### Elemental crystals: density and volume per atom

The table lists the density and volume per atom of 9 elemental crystals. All values were calculated with RPBE in the unnamed plane-wave code.

| crystal | structure | density (g/cm³) | volume per atom (Å³) |
|---|---|---|---|
| Si | Pm-3n | 3.1 | 15.0 |
| Ge | diamond | 4.9 | 24.6 |
| Fe | diamond | 6.2 | 14.9 |
| Mo | diamond | 6.8 | 23.5 |
| Te | fcc | 7.3 | 29.1 |
| Lu | fcc | 9.5 | 30.6 |
| Ag | C2/c | 9.6 | 18.7 |
| Mo | Pm-3n | 9.8 | 16.2 |
| Os | P6_3/mmc | 21.8 | 14.5 |

- At one end of the density column stands Os with 21.8 g/cm³. At the other end stands Si with 3.1 g/cm³.
- Knowing the volume per atom of a crystal here says little about its density.
- To get the density, divide the mean atomic mass by the volume per atom. If these are in u and Å³, a factor of 1.6605 converts the result to g/cm³.